# Shear modulus, elastic constant C11 and elastic constant C12 of crystals that contain nitrogen: calculated values

This table contains 19 crystals that contain nitrogen. Their shear modulus, elastic constant C11 and elastic constant C12 were computed in the unnamed plane-wave code with PBEsol.

| crystal | shear modulus (GPa) | C11 (GPa) | C12 (GPa) |
|---|---|---|---|
| Sc2Ga2As3N (I4/mmm) | 53.93 | 211.32 | 52.9 |
| InAlN2 (P4/mmm) | 136.71 | 421.73 | 64.8 |
| Ti4AlSiN2 (P-6m2) | 121.32 | 314.46 | 94.0 |
| Zr4C3N (Pm-3m) | 183.37 | 525.15 | 106.3 |
| Zr3HfCN3 (Pm-3m) | 172.15 | 581.07 | 108.8 |
| ZrHf2TiN4 (I4/mmm) | 169.72 | 610.67 | 116.6 |
| Ta3VN2 (P3m1) | 131.68 | 470.12 | 133.6 |
| Al2GaN3 (P3m1) | 114.32 | 366.94 | 133.8 |
| Nb3CN (R3m) | 117.51 | 463.72 | 148.8 |
| Hf2TaC2N (P3m1) | 193.00 | 529.40 | 149.1 |
| Ti2TaC2N (P-3m1) | 214.36 | 581.98 | 152.5 |
| Nb6CN2 (P-31m) | 127.72 | 435.91 | 181.4 |
| Si3N4 (P6_3/m) | 117.89 | 407.53 | 190.4 |
| TaNb4C2N3 (P-6m2) | 192.45 | 568.48 | 205.1 |
| TaNbN2 (P-6) | 187.74 | 535.40 | 219.1 |
| TiCrCN (P4/mmm) | 176.23 | 473.71 | 225.0 |
| Ti3NbCN3 (P4mm) | 196.84 | 538.83 | 242.1 |
| VCrCN (P4/mmm) | 167.17 | 472.43 | 258.0 |
| NbMo2N3 (I4/mmm) | 136.86 | 614.64 | 303.5 |

Crystals with a higher shear modulus tend to have a higher elastic constant C11 as well. This tendency is not followed by Hf2TaC2N and NbMo2N3. Although Hf2TaC2N has the higher shear modulus (193.00 GPa, compared with 136.86 GPa for NbMo2N3), its elastic constant C11 of 529.40 GPa is lower than the 614.64 GPa of NbMo2N3. The shear modulus is nearly the same for InAlN2 (136.71 GPa) and NbMo2N3 (136.86 GPa), but the elastic constant C11 differs clearly: 421.73 GPa against 614.64 GPa. Some of these crystals exist only on paper, and calculations of this kind do not show whether all of them can be made.